For this exercise we calculated the lattice parameter a and density of 6 crystals with the cubic Laves structure with PBE, using VASP, and collected the results in the table. The column with the mean atomic mass comes straight from the formula, not from the calculations.

```
crystal   a (Å)  density (g/cm³)  mean atomic mass (u)
K2F      10.072             1.26                    32
K2Ti      9.816             1.77                    42
Ca2Ta     8.707             5.27                    87
YZr2      8.616             5.65                    90
Zr2Ge     8.002             6.61                    85
W2C       7.302            12.96                   127
```

The lattice parameter a is largest for K2F, at 10.072 Å, and smallest for W2C, at 7.302 Å. The order by density is the order by lattice parameter a turned around. It is common for PBE to give slightly larger volumes than measured, and correspondingly slightly low densities.